## Crystals of three elements, with calculated transverse speed of sound and mean nearest-neighbour distance

Calculations with MACE-MPA-0 in MACE gave the transverse speed of sound and mean nearest-neighbour distance of the 13 crystals of three elements listed here.

```
crystal   structure  transverse speed of sound (km/s)  mean nearest-neighbour distance (Å)
AlCd2Cu          Pm                               1.5                                 2.64
PdPt3Se8        R-3                               1.8                                 2.57
La2CdSi        Amm2                               1.9                                 3.01
AlCuPt         Imma                               2.2                                 2.51
MnFe2Co        R-3m                               2.4                                 2.48
Pd2SiGe      Pmn2_1                               2.4                                 2.49
CaBi2O6    P4_2/mnm                               2.5                                 2.18
ZnCd2O3        C2/m                               2.5                                 2.19
Ga3AsP2        P3m1                               3.1                                 2.40
HfWO5        Pmn2_1                               3.1                                 1.92
Y3InO6           R3                               3.2                                 2.22
Al4B2O           Cm                               3.5                                 1.85
Lu2Sn2O7      Fd-3m                               3.6                                 2.11
```

The table showed a tendency for crystals of higher transverse speed of sound to have a smaller mean nearest-neighbour distance. Not every crystal followed this tendency. Ga3AsP2, with a transverse speed of sound of 3.1 km/s, had a higher transverse speed of sound than CaBi2O6 (2.5 km/s), yet its mean nearest-neighbour distance of 2.40 Å was larger than the 2.18 Å of CaBi2O6. The mean nearest-neighbour distance ranged from 1.85 Å for Al4B2O to 3.01 Å for La2CdSi.